On the formation energy and volume per atom of crystals of three elements

What follows is a table of 16 crystals of three elements together with their formation energy and volume per atom. The values are not measured but calculated, using r2SCAN+rVV10 as implemented in the unnamed code. The mean atomic mass in the table is not a result of the calculations but follows directly from the chemical formula.

<table>
<tr><th>crystal</th><th>mean atomic mass (u)</th><th>formation energy (eV/atom)</th><th>volume per atom (Å³)</th></tr>
<tr><td>GaBSb2 (P-6m2)</td><td>81.0</td><td>0.84</td><td>27.922</td></tr>
<tr><td>GeSnTe2 (P4mm)</td><td>111.6</td><td>0.09</td><td>30.530</td></tr>
<tr><td>Ga6AsN5 (R32)</td><td>46.9</td><td>-0.11</td><td>15.210</td></tr>
<tr><td>NbSi5C6 (P3m1)</td><td>25.4</td><td>-0.20</td><td>10.946</td></tr>
<tr><td>AlNiCu2 (Heusler)</td><td>53.2</td><td>-0.21</td><td>11.581</td></tr>
<tr><td>Y2CoSn8 (P4/mmm)</td><td>107.9</td><td>-0.28</td><td>23.759</td></tr>
<tr><td>Ir4SiGe3 (Cm)</td><td>126.9</td><td>-0.32</td><td>15.757</td></tr>
<tr><td>Co2Ru3Si10 (I4/mmm)</td><td>46.8</td><td>-0.33</td><td>13.798</td></tr>
<tr><td>B3P2N (Cmcm)</td><td>18.1</td><td>-0.35</td><td>13.585</td></tr>
<tr><td>Ga5As3P2 (R3m)</td><td>63.5</td><td>-0.46</td><td>21.503</td></tr>
<tr><td>AgGaS2 (P3m1)</td><td>60.4</td><td>-0.56</td><td>18.613</td></tr>
<tr><td>HfSnSe4 (P-3m1)</td><td>102.2</td><td>-0.99</td><td>25.823</td></tr>
<tr><td>MgZn4O5 (I-4m2)</td><td>36.6</td><td>-1.90</td><td>11.698</td></tr>
<tr><td>MoPbO4 (I4_1/a)</td><td>61.2</td><td>-2.00</td><td>14.687</td></tr>
<tr><td>MgSnO3 (R-3)</td><td>38.2</td><td>-2.38</td><td>11.194</td></tr>
<tr><td>Mg2NiO3 (Immm)</td><td>25.9</td><td>-2.43</td><td>9.112</td></tr>
</table>

The volumes per atom range from 9.112 Å³ for Mg2NiO3 up to 30.530 Å³ for GeSnTe2. A tendency can be seen between the two properties, in that a larger volume per atom usually comes with a higher mean atomic mass. A departure from this tendency is seen for GaBSb2 and Ir4SiGe3. Of the two, GaBSb2 has the larger volume per atom, 27.922 Å³ compared with 15.757 Å³, whereas its mean atomic mass, 81.0 u, is lower than the 126.9 u of Ir4SiGe3. Grouping the crystals shows a mean volume per atom of 10.668 Å³ for the 3 that contain magnesium, set against 18.747 Å³ for all the others.